Band gap, density and mean nearest-neighbour distance for crystals of space group Cmc2_1

The table lists band gap, density and mean nearest-neighbour distance for 12 crystals of space group Cmc2_1, calculated with PBEsol in VASP 6.6.1. The column of mean atomic mass follows directly from each formula.

| crystal | band gap (eV) | density (g/cm³) | mean atomic mass (u) | mean nearest-neighbour distance (Å) |
|---|---|---|---|---|
| BaCd2Sb2 | 0.0 | 6.605 | 121.1 | 2.993 |
| Zn2CdTe3 | 1.0 | 5.790 | 104.3 | 2.659 |
| ZrTa3Si4 | 0.0 | 9.960 | 93.3 | 2.514 |
| MoSbP | 0.0 | 7.868 | 82.9 | 2.493 |
| ScZr2HfN | 0.0 | 7.573 | 84.0 | 2.356 |
| Li2S3 | 1.4 | 2.025 | 22.0 | 2.253 |
| ZrMo2N3 | 0.0 | 8.540 | 54.2 | 2.164 |
| B3Sb2P | 0.9 | 5.496 | 51.2 | 2.053 |
| YGa2N3 | 2.4 | 5.715 | 45.1 | 1.995 |
| Nb3N2O3 | 0.0 | 5.722 | 44.3 | 1.965 |
| TiTaO4 | 0.0 | 6.623 | 48.8 | 1.929 |
| GaCuO2 | 0.0 | 6.014 | 41.3 | 1.876 |

The density is highest for ZrTa3Si4, at 9.960 g/cm³, and lowest for Li2S3, at 2.025 g/cm³. By and large, the crystals with the higher density are those with the smaller band gap. Zn2CdTe3 and B3Sb2P break the pattern. The density of Zn2CdTe3 is higher (5.790 g/cm³ against 5.496 g/cm³), but its band gap is larger (1.0 eV against 0.9 eV). Density barely separates YGa2N3 from Nb3N2O3 (5.715 g/cm³, 5.722 g/cm³). Band gap does: 2.4 eV against 0.0 eV. The 3 crystals that contain zirconium have a mean density of 8.691 g/cm³. The others average 5.762 g/cm³.

The PBEsol band gaps are usually smaller than measured values.